### The ionisation energy, electron affinity and minimum direct gap of films with (110) faces from calculation

The calculations used vdW-DF-C09 as implemented in SIESTA. They were carried out for 8 films with (110) faces. The table gives the resulting ionisation energy, electron affinity and minimum direct gap. Before these calculations, all structures were relaxed with PBEsol.

```
crystal	crystal structure	film	ionisation energy (eV)	electron affinity (eV)	minimum direct gap (eV)
Ga2PN(110)	–	8 Å, N at the surface	5.04	4.9	0.204
ScAuSn(110)	half-Heusler	4.5 Å	3.99	3.6	0.440
GaP(110)	zinc blende	5.8 Å	5.29	5.0	0.782
Sc3In2N5(110)	I4/mmm	9.1 Å	4.11	3.3	0.782
Ga2AsP(110)	–	8 Å, As at the surface	5.00	4.0	1.632
RbInS2(110)	I-42d	10.4 Å	4.97	2.8	2.147
ZrHfO4(110)	I4_1/a	5.4 Å	5.26	2.4	2.848
Rb3I2Br(110)	P4/mmm	9.1 Å	4.71	1.2	3.467
```

- Rb3I2Br(110) has the largest minimum direct gap of the table, 3.467 eV. Ga2PN(110) has the smallest, 0.204 eV.
- Crystals with a larger electron affinity mostly have a smaller minimum direct gap.
- GaP(110) does not fit this pattern when set beside ScAuSn(110). Its electron affinity is larger, 5.0 eV against 3.6 eV. Its minimum direct gap is larger, 0.782 eV against 0.440 eV.
- The mean minimum direct gap is 0.873 eV for the 3 crystals that contain gallium. For the rest it is 1.937 eV.